### Calculated band gaps of crystals that contain sulfur

Listed below are the band gaps of 13 crystals that contain sulfur, as calculated with HSE06 in VASP. All structures were first relaxed with PBE, and these relaxed structures were used here. Mean atomic masses are derived from the formulas and do not come from the calculations.

| crystal | structure | band gap (eV) | mean atomic mass (u) |
|---|---|---|---|
| LaGdSO2 | P3m1 | 4.24 | 72.0 |
| Mg5Se3S2 | I-4m2 | 3.70 | 42.3 |
| CaCdSeS | Pmm2 | 2.68 | 65.9 |
| Mg2ZnS3 | P-3m1 | 2.62 | 35.0 |
| Zn3CdSe2S2 | Cmm2 | 2.26 | 66.3 |
| MgCd3Se2S2 | P3m1 | 2.02 | 72.9 |
| ScTlS2 | P6_3/mmc | 1.47 | 78.4 |
| Pb5Te2S3 | I-4m2 | 1.08 | 138.7 |
| Cu6AsPS8 | Pm | 1.07 | 46.5 |
| Zn4Hg4Te3SeS4 | P3m1 | 0.66 | 103.4 |
| Ge5Te3SeS | I4mm | 0.59 | 85.7 |
| MnSnS3 | R3 | 0.00 | 54.0 |
| ZrSiS | P4/nmm | 0.00 | 50.5 |

As far as this table goes, band gap does not follow mean atomic mass in any clear way. A close match in mean atomic mass does not mean a close match in band gap. LaGdSO2 has 72.0 u and MgCd3Se2S2 72.9 u, yet the band gap is 4.24 eV for the one and 2.02 eV for the other.